### Calculated mean nearest-neighbour distance, formation energy and minimum optical phonon frequency of crystals of space group Pmmm

For 20 crystals of space group Pmmm, the table gives the mean nearest-neighbour distance, formation energy and minimum optical phonon frequency obtained from MACE-MPA-0 calculations in MACE. The column of mean atomic mass needs no calculation, since it follows from the formula.

| crystal | mean nearest-neighbour distance (Å) | formation energy (eV/atom) | min. optical phonon at Γ (cm⁻¹) | mean atomic mass (u) |
|---|---|---|---|---|
| Ta3W5 | 2.777 | -0.085 | 84.5 | 182.8 |
| Ge3SnTe4 | 3.021 | -0.143 | -74.5 | 105.9 |
| MnNiPdPt | 2.677 | -0.258 | 116.1 | 103.8 |
| AlCuAgPt | 2.647 | -0.379 | 94.5 | 98.4 |
| Hf2TiTaSi4 | 2.626 | -0.393 | -70.8 | 87.3 |
| TiAlCoPt | 2.607 | -0.711 | 71.5 | 82.2 |
| BaCaGa4 | 2.810 | -0.471 | 65.1 | 76.0 |
| ZrNbSiGe | 2.682 | -0.405 | -60.8 | 71.2 |
| MnCoNiRu | 2.565 | 0.029 | 168.1 | 68.4 |
| Ba2Sn2SO5 | 2.281 | -1.950 | -161.9 | 62.4 |
| BaSrHfSnO6 | 2.247 | -2.933 | -56.1 | 61.8 |
| Fe6Co5Ni | 2.471 | -0.035 | 124.1 | 57.4 |
| Fe2CoNi | 2.523 | 0.005 | 109.5 | 57.3 |
| ZrTiSi2 | 2.681 | -0.526 | -140.0 | 48.8 |
| TiNbAl2 | 2.777 | -0.385 | 99.5 | 48.7 |
| BaSrZrTiO6 | 2.188 | -3.294 | -293.6 | 46.0 |
| Co2PdRuSi8 | 2.341 | -0.377 | 74.1 | 45.8 |
| Zr3NbO8 | 2.203 | -3.201 | -200.4 | 41.2 |
| Ti3MoN4 | 2.097 | -1.411 | 18.9 | 36.9 |
| MgZnCu2O4 | 2.122 | -1.350 | -210.3 | 35.1 |

The minimum optical phonon frequency and the formation energy tend to rise together: crystals with a higher minimum optical phonon frequency mostly show a higher formation energy. An exception is TiAlCoPt against Ge3SnTe4: TiAlCoPt has the higher minimum optical phonon frequency of the two (71.5 cm⁻¹ against -74.5 cm⁻¹), yet its formation energy of -0.711 eV/atom is lower than that of Ge3SnTe4 (-0.143 eV/atom). Of the entries, 5 contain oxygen, and their mean minimum optical phonon frequency is -184.5 cm⁻¹, compared with 45.3 cm⁻¹ for the remaining crystals.

For reading the table: a negative phonon frequency represents an imaginary one. The presence of such a frequency means the structure is not stable in this form. Whether every one of these crystals can actually be made is not something these calculations can show. Some of them exist only on paper.